## Crystals of three elements: calculated maximum atomic spin moment, mean nearest-neighbour distance and degree of spin polarisation near the Fermi level

This table collects the calculated maximum atomic spin moment, mean nearest-neighbour distance and degree of spin polarisation near the Fermi level of 9 crystals of three elements. VASP serves for all calculations, which use PBEsol.

```
crystal,structure,max. spin moment of an atom (μB),mean nearest-neighbour distance (Å),degree of spin polarisation (%)
MgCuO2,Pmc2_1,0.60,1.953,91
Li3Ce2Ag,R-3m,0.84,2.869,46
Al2CoCu,R3m,0.93,2.465,43
In2Co3Ni,Amm2,1.44,2.516,66
Li4VH4,I4/m,2.33,1.907,99
Fe2NiPd,Pmm2,2.69,2.524,66
FeNi3Pt4,P4mm,3.00,2.568,42
Fe3SO6,R3,3.60,1.745,82
MnGaPd2,Heusler,3.75,2.640,21
```

The largest mean nearest-neighbour distance belongs to Li3Ce2Ag (2.869 Å) and the smallest mean nearest-neighbour distance to Fe3SO6 (1.745 Å). A higher degree of spin polarisation near the Fermi level mostly goes with a smaller mean nearest-neighbour distance in this set. The trend does not hold for Li3Ce2Ag and FeNi3Pt4. Although the degree of spin polarisation near the Fermi level of Li3Ce2Ag is higher (46 % against 42 %), its mean nearest-neighbour distance is larger (2.869 Å against 2.568 Å). The trend also fails for Fe2NiPd relative to Al2CoCu. For Fe2NiPd we obtain a degree of spin polarisation near the Fermi level of 66 % and a mean nearest-neighbour distance of 2.524 Å, and for Al2CoCu the values are 43 % and 2.465 Å. Thus Fe2NiPd has the higher degree of spin polarisation near the Fermi level but the larger mean nearest-neighbour distance.